Calculated density of states near the Fermi level, density and volume per atom for crystals that contain cobalt

I calculated the density of states near the Fermi level, density and volume per atom of 14 crystals that contain cobalt with PBE in VASP 6.6.1, and the results are in the table below. Unlike the other columns, the mean atomic mass was not calculated but taken from the formula.

| crystal | DOS within 0.2 eV of the Fermi level (states/eV per atom) | density (g/cm³) | mean atomic mass (u) | volume per atom (Å³) |
|---|---|---|---|---|
| ZrCo2Si6 (I4/mmm) | 0.46 | 4.686 | 42.0 | 14.87 |
| TiCoSi3Ge (C2) | 0.67 | 5.357 | 43.9 | 13.62 |
| Ti3Co2NiSi3 (Amm2) | 0.79 | 5.721 | 44.9 | 13.04 |
| TiAl2CoNi2 (P3m1) | 0.80 | 6.193 | 46.4 | 12.43 |
| Al2CoNi2 (Imm2) | 0.95 | 6.343 | 46.1 | 12.06 |
| V6CoNi (Pm-3) | 1.10 | 6.953 | 52.9 | 12.64 |
| CoPd3Si4 (Pm) | 0.29 | 7.183 | 61.3 | 14.18 |
| Ti2CoNiPd2Si2 (Pm) | 0.71 | 7.269 | 60.3 | 13.77 |
| CoPt2Si6 (I4/mmm) | 0.17 | 7.562 | 68.6 | 15.07 |
| CoNiAs2 (Pnnm) | 0.70 | 7.862 | 66.9 | 14.12 |
| Co2Pd2Te2SeS (P3m1) | 0.79 | 8.111 | 87.1 | 17.84 |
| CoNiCu4Sn2 (Amm2) | 0.57 | 9.107 | 76.2 | 13.89 |
| HfGa2Co2 (I4/mmm) | 0.54 | 9.802 | 87.2 | 14.77 |
| Co3Pt2Mo5 (P4/mmm) | 0.70 | 12.478 | 104.7 | 13.93 |

- V6CoNi has the highest density of states near the Fermi level in the table, 1.10 states/eV per atom, and CoPt2Si6 the lowest, 0.17 states/eV per atom.
- As a rule, a higher density of states near the Fermi level goes with a smaller volume per atom in this table, with some exceptions.
- Co2Pd2Te2SeS and CoNiCu4Sn2 go against this. The density of states near the Fermi level of Co2Pd2Te2SeS is higher (0.79 states/eV per atom against 0.57 states/eV per atom), but its volume per atom is larger than that of CoNiCu4Sn2 (17.84 Å³ against 13.89 Å³).
- On average, the density of states near the Fermi level is 0.80 states/eV per atom for the 7 crystals that contain nickel and 0.52 states/eV per atom for the remaining ones.

One limitation is that calculations of this kind can't tell whether all these crystals can be made. Some of them have only been described on paper.